The table lists the volume per atom and density of states near the Fermi level of 11 crystals of space group I4/mcm. All values were calculated with PBE in VASP 6.6.1.

```
crystal  volume per atom (Å³)  DOS within 0.2 eV of the Fermi level (states/eV per atom)
Hf2Si                  18.714                                                      0.414
CaOsS3                 19.181                                                      0.475
Co2Cu                  11.906                                                      1.149
Ga2Pt                  17.011                                                      0.395
MgHg2N2                17.547                                                      0.755
CaTaO3                 12.687                                                      0.292
Zr2Al                  21.065                                                      1.141
CaOsSe3                22.852                                                      0.645
Ga2Au                  18.640                                                      0.343
Na2Zn                  27.217                                                      0.430
Hf2Ni                  17.931                                                      0.987
```

Density of states near the Fermi level and volume per atom show no clear relation in this table. Of all crystals listed, Na2Zn has the largest volume per atom (27.217 Å³). Co2Cu has the smallest volume per atom (11.906 Å³). Volumes from PBE tend to be slightly larger than measured volumes. As a result, the calculated densities are slightly too low.